# Substitution energy and distance to the site's neighbours for a set of point defects in crystals that contain silicon

The substitution energy and distance to the site's neighbours in this table were calculated for 11 point defects in crystals that contain silicon with LDA. The calculations were run in the unnamed code.

```
crystal      crystal structure                                                             defect  substitution energy (eV)  mean distance to neighbours (Å)
MgSiO3                     R-3                                         Au-doped, cell of 70 atoms                      8.68                            2.227
ZrSiGe2O8                 C2/m                                         Bi-doped, cell of 48 atoms                      8.45                            2.149
Ta2Si                     Ibam  As-doped, −1% biaxial strain in the (100) plane, cell of 24 atoms                      0.87                            2.602
SiGe9                      R3m                                         In-doped, cell of 40 atoms                      0.80                            2.529
Si4GeSn3                 P-43m                                          P-doped, cell of 32 atoms                      0.63                            2.365
Co3Ni2Si10                C2/m                                         Fe-doped, cell of 30 atoms                      0.23                            2.275
Pt2SiGe                 Pmc2_1                                         In-doped, cell of 32 atoms                      0.04                            2.729
La2Mn3AuSi4              P-4m2                                         Zn-doped, cell of 30 atoms                      0.03                            2.431
Si3Ge4Sn                  P3m1                                          P-doped, cell of 32 atoms                     -0.08                            2.493
CoNi3Si8                P4/mmm                                         Fe-doped, cell of 48 atoms                     -0.85                            2.272
Si3SnC4                  P-43m                                         Al-doped, cell of 64 atoms                     -0.93                            1.979
```

Of all entries, Al-doped Si3SnC4 has the smallest distance to the site's neighbours at 1.979 Å, and In-doped Pt2SiGe the largest at 2.729 Å. For the crystals listed, the substitution energy and the distance to the site's neighbours appear to be unrelated in any clear way.